We calculated the density and volume per atom of 14 crystals of space group P6_3/mmc with rSCAN, using GPAW 26.7.0, and collected the results in the table below.

| crystal | density (g/cm³) | volume per atom (Å³) |
|---|---|---|
| BiTe | 6.73 | 41.523 |
| Sn | 5.59 | 35.250 |
| TlSe | 7.10 | 33.117 |
| SrPtAs | 8.32 | 23.793 |
| TiGe | 4.70 | 21.266 |
| Na2Pt | 6.40 | 20.853 |
| Li3Sb | 2.98 | 19.879 |
| AlP | 2.46 | 19.552 |
| Al | 2.79 | 16.073 |
| Li2Pt | 8.49 | 13.621 |
| V2GeC | 6.60 | 11.736 |
| AlN | 3.50 | 9.721 |
| ReB2 | 12.71 | 9.052 |
| C | 3.55 | 5.614 |

There is no obvious link between the volume per atom and the density here. A quick rule: density equals the mean atomic mass divided by the volume per atom. Multiply by 1.6605 to go from u per Å³ to g/cm³. The volume per atom is largest for BiTe (41.523 Å³) and smallest for C (5.614 Å³).